# Elastic constant C13 and transverse speed of sound of crystals of space group P-6m2

The values of elastic constant C13 and transverse speed of sound shown here for 17 crystals of space group P-6m2 were obtained from calculations with SevenNet-0, run in SevenNet 0.13.0. The mean atomic mass depends only on the formula of a crystal and is therefore not part of the calculated results.

| crystal | C13 (GPa) | transverse speed of sound (km/s) | mean atomic mass (u) |
|---|---|---|---|
| W2MoC3 | 272.54 | 3.24 | 83.28 |
| Hf2V | 79.64 | 1.33 | 135.97 |
| TaW2N3 | 203.39 | 2.46 | 98.44 |
| NaLiHg | 7.20 | 1.10 | 76.84 |
| TaPt6Mo | 208.74 | 1.55 | 180.92 |
| NiCuPt2 | 177.35 | 1.89 | 128.10 |
| TaNb3N4 | 261.09 | 3.00 | 64.46 |
| Zr2V | 77.13 | 1.77 | 77.80 |
| Zn2PBr | 33.95 | 1.95 | 60.41 |
| YFeNiPt3 | 104.38 | 1.90 | 131.45 |
| W3Mo2C5 | 271.55 | 3.31 | 80.35 |
| YFeNi3Pt | 116.89 | 2.31 | 85.99 |
| Co2NiCu | 144.36 | 2.71 | 60.03 |
| HfVN2 | 179.15 | 2.85 | 64.36 |
| NaAuHg | 16.89 | 1.08 | 140.18 |
| TiMo2CN2 | 243.95 | 3.63 | 46.63 |
| Na6BiAs | 8.99 | 1.39 | 52.73 |

The elastic constant C13 ranges from 7.20 GPa for NaLiHg to 272.54 GPa for W2MoC3. On the whole, elastic constant C13 and transverse speed of sound rise together in this table: where the elastic constant C13 is higher, the transverse speed of sound is mostly higher too. The comparison of TaPt6Mo with YFeNi3Pt runs against the tendency: the elastic constant C13 of TaPt6Mo is higher (208.74 GPa against 116.89 GPa), whereas its transverse speed of sound is lower (1.55 km/s against 2.31 km/s).